The 9 crystals that contain palladium in the table below are compared by their mean nearest-neighbour distance, density and formation energy, which were computed with VASP 6.6.1 at the PBEsol level. The mean atomic mass is included for comparison, and it is obtained from the chemical formula rather than from the calculations.

```
crystal	structure	mean atomic mass (u)	mean nearest-neighbour distance (Å)	density (g/cm³)	formation energy (eV/atom)
Sr2Au3PdGe4	I2_12_12_1	116.3	2.713	9.39	-0.577
Ni2PdRu2Si10	R3m	47.1	2.368	5.48	-0.392
ScCu2Pd	P4/mmm	69.6	2.716	8.04	-0.341
PdPtSn8	C222	125.1	2.787	8.83	-0.315
InPdSn2	P-3m1	114.7	2.750	8.05	-0.305
MnFe2PdB2	Cmm2	49.1	2.160	8.59	-0.217
Mn2CoNi12Pd	I4/mmm	61.2	2.459	9.32	-0.018
CoNiPdPt	P2/m	104.8	2.593	13.50	0.029
Fe2CoPd	R-3m	69.3	2.494	9.48	0.100
```

In most cases, the crystals with a larger mean nearest-neighbour distance are also the ones whose mean atomic mass is higher, so the two properties tend to rise together. When Ni2PdRu2Si10 and MnFe2PdB2 are compared, the tendency is reversed: Ni2PdRu2Si10 has the larger mean nearest-neighbour distance, 2.368 Å against 2.160 Å, yet its mean atomic mass is lower, 47.1 u against 49.1 u.